### Screening crystals that contain bismuth by band gaps

This screening covered 8 crystals that contain bismuth. Their band gaps were computed with HSE06 in the unnamed code and are collected in the table. The structures were not relaxed with the method used for these calculations. They come from an earlier relaxation with r2SCAN. The mean atomic mass depends only on the formula, so it is not a result of the calculations.

| crystal | structure | band gap (eV) | mean atomic mass (u) |
|---|---|---|---|
| Sc2AlBiO6 | P-6m2 | 2.92 | 42 |
| LaAl2BiO6 | R32 | 3.85 | 50 |
| BiVO4 | I4_1/amd | 3.74 | 54 |
| GaBiO3 | I4/mcm | 2.46 | 65 |
| K3Ag3Bi2 | P-6m2 | 0.00 | 107 |
| Ti2TaBi | P4/mmm | 0.00 | 121 |
| Rb3Ag3Bi2 | P-6m2 | 0.00 | 125 |
| Cs3Ag3Bi2 | P-6m2 | 0.00 | 143 |

- Where the mean atomic mass is higher, the band gap is usually smaller.
- The rule does not hold for every pair. Although LaAl2BiO6 has the higher mean atomic mass (50 u, compared with 42 u for Sc2AlBiO6), its band gap of 3.85 eV is larger than the 2.92 eV of Sc2AlBiO6.
- Mean band gap: 3.24 eV for the 4 crystals that contain oxygen, 0.00 eV for all others.